### Table of density and Young's modulus for crystals that contain selenium

The table lists the density and Young's modulus of 11 crystals that contain selenium, calculated with PBEsol in the unnamed plane-wave code. Calculations of this kind do not show whether all of these crystals can be made. Some of them exist only on paper.

```
crystal             density (g/cm³)  Young's modulus (GPa)
GaAuSiSe4 (I-4)                 6.0                     50
TaNbSe8 (P422)                  6.8                     92
Mg2TeSe (P-6m2)                 4.6                     69
Zr6TeSe5 (P-62m)                7.4                    189
Zn5CdTe3Se3 (P31m)              5.6                     61
Cd6Se5S (R3)                    5.5                     42
In2CuBiSe2 (I-4m2)              6.5                     40
Y2Se3 (P-3m1)                   5.3                     41
Zn2TeSe (R3m)                   5.6                     67
Hg3TeSeS (P3m1)                 7.9                     39
Al4SeS3 (Pm)                    2.5                     39
```

In this table, the density does not follow the Young's modulus in any clear way. The highest density in the table is found for Hg3TeSeS (7.9 g/cm³), the lowest for Al4SeS3 (2.5 g/cm³).